### Volume per atom and Young's modulus of crystals that contain hafnium

We use UPET with PET-OMat-S to calculate the volume per atom and Young's modulus of 14 crystals that contain hafnium. The table shows the results.

```
crystal         structure  volume per atom (Å³)  Young's modulus (GPa)
HfZn2         cubic Laves                 16.52                    163
HfCoNi              P-4m2                 13.59                    189
Zr3HfNb2C3N3           Pm                 12.01                    372
ScHfGaAu            F-43m                 19.39                     58
HfFe2         cubic Laves                 13.96                    166
ZrHf2Sn3N8           C2/m                 13.60                    241
HfVO4              Pmc2_1                 18.62                     65
HfNb2CN2             Immm                 11.47                    304
Hf2Nb4B3C2             C2                 13.42                    338
HfTi2C2N             I4mm                 10.87                    424
HfTaSi8C10             Cm                 11.36                    287
Zr3Hf3C2N2            R-3                 14.67                    261
Hf2Nb4B2C3             C2                 13.20                    346
ZrHfTiN3             Imm2                 11.23                    340
```

Crystals with a higher Young's modulus tend to have a smaller volume per atom. Compared with HfTaSi8C10, Hf2Nb4B2C3 goes against the trend. It has a higher Young's modulus, 346 GPa instead of 287 GPa, and still its volume per atom of 13.20 Å³ is larger than the 11.36 Å³ of HfTaSi8C10. For the volume per atom, we find a mean of 12.43 Å³ among the 7 crystals that contain carbon and a mean of 15.27 Å³ among the others. Of all the crystals here, ScHfGaAu shows the largest volume per atom, at 19.39 Å³, while HfTi2C2N shows the smallest volume per atom, at 10.87 Å³.